Listed below are 9 point defects in crystals that contain indium with their defect formation energy and maximum shift of a host atom, as computed with PET-OMat-S in UPET.

| crystal | crystal structure | defect | defect formation energy (eV) | max. shift of a host atom (Å) |
|---|---|---|---|---|
| In2TeSe | P4/mmm | Se interstitial, cell of 33 atoms | 0.59 | 0.590 |
| YSc2InN4 | P2/m | N vacancy (next to 2 In, 3 Sc and 1 Y), cell of 31 atoms | 2.10 | 0.153 |
| Ga3InAs4 | P-43m | As vacancy, cell of 31 atoms | 2.42 | 0.875 |
| AlGa3InAs5 | R3m | Ga vacancy (site 3 of 3), cell of 29 atoms | 3.17 | 0.205 |
| Sc3In2N5 | R-3m | N vacancy (next to 6 Sc), cell of 29 atoms | 3.68 | 0.099 |
| Ca3In2As4 | Pnnm | Ca vacancy (10-fold site), cell of 35 atoms | 3.72 | 0.263 |
| Al5InP6 | C222 | Al vacancy (site 3 of 3), cell of 23 atoms | 4.95 | 0.057 |
| AlIn2PN2 | Cm | Al vacancy (next to 1 N), cell of 35 atoms | 5.22 | 0.688 |
| In2CdO4 | spinel | In vacancy, cell of 27 atoms | 8.23 | 0.294 |

The highest and lowest values of the defect formation energy are those of the In vacancy in In2CdO4 (8.23 eV) and the Se interstitial in In2TeSe (0.59 eV). Among the crystals listed, the maximum shift of a host atom gives no clear indication of the defect formation energy.